**Crystals of space group C2/m that contain nitrogen: density and mean nearest-neighbour distance**

This table collects density and mean nearest-neighbour distance for 10 crystals of space group C2/m that contain nitrogen, each calculated with MACE-MPA-0+D3(BJ) in MACE.

```
crystal       density (g/cm³)  mean nearest-neighbour distance (Å)
Y2Sc3N5                 5.040                                 2.26
Sc2AlGa2N5              5.397                                 2.06
Sc5InN6                 5.150                                 2.22
Y6Sc4GaInN12            5.665                                 2.27
SnH4N2F2                3.613                                 1.32
Sc4InN5                 5.304                                 2.21
AlIn4N5                 7.820                                 2.20
Sc3AlIn2N6              5.855                                 2.18
Mg2N2O7                 3.000                                 1.49
TaNO                    8.537                                 1.95
```

The highest density in the table belongs to TaNO, at 8.537 g/cm³, and the lowest to Mg2N2O7, at 3.000 g/cm³. No clear trend links mean nearest-neighbour distance to density in this set. Similar mean nearest-neighbour distances (2.21 Å for Sc4InN5, 2.20 Å for AlIn4N5) do not bring similar densities here: 5.304 g/cm³ against 7.820 g/cm³.

Not every crystal listed is known to be makeable. Calculations of this kind cannot decide that, and some exist only on paper.